Calculations with AM05 in VASP gave the densities of states near the Fermi level of 8 crystals of space group P-62m. The table shows the results. A separate relaxation with PBEsol gave the crystal structures used here. The mean atomic mass is set by the formula of each crystal. The calculations do not affect it.

```
crystal  mean atomic mass (u)  DOS within 0.2 eV of the Fermi level (states/eV per atom)
Ti2P                    42.24                                                        0.8
Ta2WN3                  97.96                                                        0.5
Mn2P                    46.95                                                        0.9
Hf2P                   129.32                                                        0.6
TiPdGe                  75.64                                                        0.5
Ta2RuN3                 84.17                                                        0.4
Zr2P                    71.14                                                        0.7
Ta2MoN3                 83.31                                                        0.6
```

The density of states near the Fermi level tends to fall as the mean atomic mass rises. When the mean atomic mass is higher, the density of states near the Fermi level is mostly lower. Hf2P and TiPdGe go against this trend. Hf2P has the higher mean atomic mass of the two, 129.32 u against 75.64 u. Yet its density of states near the Fermi level is higher: 0.6 states/eV per atom against 0.5 states/eV per atom.